## Crystals of space group I-42m, calculated volume per atom, density and band gap

The following values of volume per atom, density and band gap were calculated for 8 crystals of space group I-42m with LDA, using CP2K 2026.2. The column of mean atomic mass follows from composition alone.

```
crystal,volume per atom (Å³),mean atomic mass (u),density (g/cm³),band gap (eV)
CdAg2SnTe4,32.26,119.7,6.2,0.000
CdAg2GeTe4,30.76,113.9,6.1,0.000
CdAg2SiTe4,30.12,108.3,6.0,0.234
CdCu2SnSe4,23.48,84.3,6.0,0.000
ZnCu2GeSe4,20.95,72.6,5.8,0.000
LaAl2BiO6,10.53,49.8,7.9,2.308
NiSi3P4,16.83,33.4,3.3,0.261
Si7C,16.64,26.1,2.6,0.335
```

The mean band gap is 0.059 eV among the 4 crystals that contain cadmium and 0.726 eV among the others. In most cases, a larger volume per atom goes with a smaller band gap. The tendency does not hold for CdAg2SiTe4 and ZnCu2GeSe4. Although CdAg2SiTe4 has the larger volume per atom, 30.12 Å³ compared with 20.95 Å³, its band gap of 0.234 eV is larger than the 0.000 eV of ZnCu2GeSe4.